Calculated band gap, mean nearest-neighbour distance and density for crystals of space group Fmm2

I ran rev-vdW-DF2 calculations in VASP 6.6.1 on 10 crystals of space group Fmm2, and the table below collects their band gap, mean nearest-neighbour distance and density.

```
crystal   band gap (eV)  mean nearest-neighbour distance (Å)  density (g/cm³)
BAs               0.000                                 1.95            3.781
BSb               0.000                                 2.15            4.798
Cd3Sn5O8          0.000                                 2.19            6.223
BP                0.000                                 1.85            2.118
Cd3Sn5S8          0.000                                 2.64            4.965
B8SbN7            0.647                                 1.52            3.039
GaN               0.804                                 1.86            5.053
B8AsN7            1.782                                 1.50            2.696
In2B3N5           1.866                                 1.57            4.781
B8PN7             2.083                                 1.49            2.293
```

The series B8PN7 2.083 eV, B8AsN7 1.782 eV, B8SbN7 0.647 eV varies a single element down its group. The band gap falls throughout. The band gap and the mean nearest-neighbour distance tend to move in opposite directions in this table.

GaN and BP do not fit the tendency. With 0.804 eV against 0.000 eV, GaN has the larger band gap, while its mean nearest-neighbour distance of 1.86 Å is larger than the 1.85 Å of BP. Mean band gap: 1.436 eV for the 5 crystals that contain nitrogen, 0.000 eV for all others.